# Point defects in crystals that contain manganese: computed change in volume per atom and distance to the site's neighbours

Listed are 8 point defects in crystals that contain manganese with their change in volume per atom and distance to the site's neighbours, all calculated with MACE-MPA-0 as implemented in MACE 0.3.16.

```json
[
  {"crystal": "MnFe2Ni7Pt2", "crystal structure": "Pmm2", "defect": "25% Cu", "change in volume (%)": -0.1, "mean distance to neighbours (Å)": 2.5379},
  {"crystal": "MnFeNi6", "crystal structure": "Fm-3m", "defect": "Co-doped, cell of 32 atoms", "change in volume (%)": 0.0, "mean distance to neighbours (Å)": 2.5112},
  {"crystal": "MnNi4Pd2Pt", "crystal structure": "P4mm", "defect": "Ag-doped, cell of 32 atoms", "change in volume (%)": 0.3, "mean distance to neighbours (Å)": 2.7002},
  {"crystal": "MnAl4Ni3", "crystal structure": "P4/mmm", "defect": "25% Ge", "change in volume (%)": 0.8, "mean distance to neighbours (Å)": 2.5129},
  {"crystal": "MnGa4", "crystal structure": "Im-3m", "defect": "Mo-doped, cell of 30 atoms", "change in volume (%)": 2.2, "mean distance to neighbours (Å)": 2.5215},
  {"crystal": "MnS", "crystal structure": "R-3m", "defect": "Cl-doped, cell of 28 atoms", "change in volume (%)": 2.2, "mean distance to neighbours (Å)": 2.7368},
  {"crystal": "NaMnAs", "crystal structure": "P4/nmm", "defect": "Zn-doped, cell of 24 atoms", "change in volume (%)": 3.4, "mean distance to neighbours (Å)": 2.5785},
  {"crystal": "HfMnBe24", "crystal structure": "C2/m", "defect": "Ga-doped, cell of 26 atoms", "change in volume (%)": 3.6, "mean distance to neighbours (Å)": 2.4733}
]
```

Ga-doped HfMnBe24 has the largest change in volume per atom in the table (3.6 %), and MnFe2Ni7Pt2 with 25% Cu has the smallest change in volume per atom (-0.1 %). Knowing the distance to the site's neighbours of a crystal here says little about its change in volume per atom. Co-doped MnFeNi6 and Mo-doped MnGa4 have nearly the same distance to the site's neighbours (2.5112 Å and 2.5215 Å) but clearly different changes in volume per atom (0.0 % and 2.2 %).